**A survey of crystals that contain germanium by calculated c-axis Drude plasma energies**

For 12 crystals that contain germanium, the c-axis Drude plasma energies listed here were calculated with r2SCAN, using VASP. Only the mean atomic mass was not calculated, since it follows directly from the formula.

| crystal | structure | c-axis Drude plasma energy (eV) | mean atomic mass (u) |
|---|---|---|---|
| WSiGe | I4mm | 2.796 | 94.85 |
| PtGe | wurtzite | 6.092 | 133.86 |
| VIrRuGe | P4mm | 5.875 | 104.22 |
| LaAl2Ge2 | P-3m1 | 1.864 | 67.63 |
| TiGe | P6_3/mmc | 2.533 | 60.25 |
| TaGe | P6_3/mmc | 5.763 | 126.79 |
| MoGeC2 | R3m | 1.702 | 48.15 |
| TaNbGe2 | P-6m2 | 5.490 | 104.78 |
| ZrWGe2 | P-6m2 | 4.844 | 105.08 |
| Pd4SiGe | P4/mmm | 8.527 | 87.73 |
| WGeC2 | P-4m2 | 5.174 | 70.12 |
| WGeC2 | R3m | 3.333 | 70.12 |

Where the mean atomic mass is higher, the c-axis Drude plasma energy is usually higher too. Against this tendency, ZrWGe2 has a higher mean atomic mass than Pd4SiGe (105.08 u against 87.73 u) but a lower c-axis Drude plasma energy (4.844 eV against 8.527 eV).

In the comparison of WSiGe with WGeC2 (P-4m2), the tendency is also broken. Here WSiGe shows the higher mean atomic mass, 94.85 u as opposed to 70.12 u, but a c-axis Drude plasma energy of 2.796 eV that is lower than the 5.174 eV of WGeC2 (P-4m2). The c-axis Drude plasma energy ranges from 1.702 eV for MoGeC2 to 8.527 eV for Pd4SiGe.